### A table of shear modulus and maximum zone-centre phonon frequency without LO shift for crystals of space group P-6m2 that contain carbon

Below are the shear modulus and maximum zone-centre phonon frequency without LO shift of 10 crystals of space group P-6m2 that contain carbon. All values were calculated with PET-OMat-S in UPET.

```
crystal    shear modulus (GPa)  max. phonon at Γ, no LO shift (cm⁻¹)
ScIn3C3                     23                                508.43
Ca2Y2As2C                   25                                382.14
Zr4ZnAlC2                   64                                557.12
HfTaC2                      76                                648.45
Mn4AlInC2                   85                                613.87
Ta6VSiC4                    94                                642.63
Ti4AlInC2                   98                                639.01
HfAlWC                     103                                643.93
HfTiAl3C4                  140                                836.37
Ta2WCN2                    192                                683.82
```

The maximum zone-centre phonon frequency without LO shift of HfTiAl3C4, 836.37 cm⁻¹, is the highest value in the table, and that of Ca2Y2As2C, 382.14 cm⁻¹, is the lowest. The shear modulus and the maximum zone-centre phonon frequency without LO shift tend to rise together: a higher shear modulus usually goes with a higher maximum zone-centre phonon frequency without LO shift. Ti4AlInC2 goes against this tendency: its shear modulus is higher than that of HfTaC2 (98 GPa against 76 GPa), yet its maximum zone-centre phonon frequency without LO shift is lower (639.01 cm⁻¹ against 648.45 cm⁻¹). Taking the 3 crystals that contain hafnium separately, their mean maximum zone-centre phonon frequency without LO shift is 709.58 cm⁻¹, compared with 575.29 cm⁻¹ for the remaining crystals.